Each row is one of 7 crystals that contain tellurium. The columns give the static permittivity, refractive index, maximum zone-centre phonon frequency without LO shift and mean nearest-neighbour distance. These are calculated values, obtained with LDA in VASP.

| crystal | static relative permittivity | long-wavelength refractive index | max. phonon at Γ, no LO shift (cm⁻¹) | mean nearest-neighbour distance (Å) |
|---|---|---|---|---|
| CaTe (rock salt) | 12 | 2.666 | 170.8 | 3.11 |
| KNaTe (P4/nmm) | 8 | 2.115 | 193.6 | 3.18 |
| MgTe (P4_2/mnm) | 8 | 2.318 | 279.5 | 2.75 |
| Mg4TeSe2S (Amm2) | 7 | 2.221 | 324.7 | 2.52 |
| Al2CdTe4 (I-4) | 11 | 2.944 | 333.1 | 2.64 |
| Th2TeN2 (I4/mmm) | 30 | 3.197 | 549.3 | 2.56 |
| Cs4WTeO6 (P3) | 8 | 1.832 | 930.2 | 2.21 |

In most cases, the mean nearest-neighbour distance is smaller where the maximum zone-centre phonon frequency without LO shift is higher. This is a tendency, not a rule. The trend does not hold for KNaTe and CaTe. Maximum zone-centre phonon frequency without LO shift: 193.6 cm⁻¹ for KNaTe, 170.8 cm⁻¹ for CaTe. Mean nearest-neighbour distance: 3.18 Å for KNaTe, 3.11 Å for CaTe. So KNaTe has the higher maximum zone-centre phonon frequency without LO shift, but its mean nearest-neighbour distance is larger. Among these crystals, the maximum zone-centre phonon frequency without LO shift of Cs4WTeO6 is highest, at 930.2 cm⁻¹. The maximum zone-centre phonon frequency without LO shift of CaTe is lowest, at 170.8 cm⁻¹.